For this report, 7 crystals that contain nickel were studied. Their net spin moments per atom, as calculated with WC in SIESTA 5.4.2, are shown in the table. Before these calculations, the crystal structures were relaxed with PBE, which is another method. The mean atomic mass in the table is not a result of the calculations. It follows directly from the formula of each crystal.

| crystal | mean atomic mass (u) | net moment per atom (μB) |
|---|---|---|
| Cr2NiTe4 (C2/m) | 96 | 0.8 |
| FeCoNiPb (F-43m) | 95 | 1.1 |
| MnNiTe2 (P-3m1) | 92 | 0.8 |
| Fe2Ni5Cu3 (P4/mmm) | 60 | 0.8 |
| Rb3KNi2O4 (Amm2) | 48 | 0.4 |
| Al2FeNi (Heusler) | 42 | 0.1 |
| NiF3 (R-3c) | 29 | 0.3 |

Looking at the net spin moment per atom, the two ends of the range are FeCoNiPb with 1.1 μB and Al2FeNi with 0.1 μB. Crystals with a larger net spin moment per atom mostly have a higher mean atomic mass as well, although this is a tendency and not a strict rule. An exception is FeCoNiPb: its net spin moment per atom is larger than that of Cr2NiTe4 (1.1 μB against 0.8 μB), yet its mean atomic mass is lower (95 u against 96 u).